# Crystals with the hcp structure and their calculated minimum optical phonon frequency, density and lattice parameter c

Here are 13 crystals with the hcp structure with their minimum optical phonon frequency, density and lattice parameter c. Every value comes from a PET-OMAD-S calculation in UPET.

```
crystal  min. optical phonon at Γ (cm⁻¹)  density (g/cm³)  c (Å)
Fe                                248.45             9.45   3.84
Os                                168.18            22.77   4.31
Ir                                126.93            22.74   4.42
Li                                126.21             0.57   4.97
Re                                113.84            21.24   4.44
Y                                  94.02             4.71   5.58
Hf                                 76.23            13.65   4.99
Pd                                 76.04            12.10   4.56
Lu                                 65.84            10.74   5.45
Na                                 56.64             1.05   6.06
K                                  30.78             0.91   7.59
Rb                                 23.64             1.64   8.07
Pb                                 20.99            11.47   5.74
```

The highest minimum optical phonon frequency belongs to Fe, at 248.45 cm⁻¹, and the lowest minimum optical phonon frequency to Pb, at 20.99 cm⁻¹. A larger lattice parameter c usually comes with a lower minimum optical phonon frequency here, with some exceptions. Take Y and Pd: the lattice parameter c is larger for Y (5.58 Å against 4.56 Å), but the minimum optical phonon frequency is higher (94.02 cm⁻¹ against 76.04 cm⁻¹).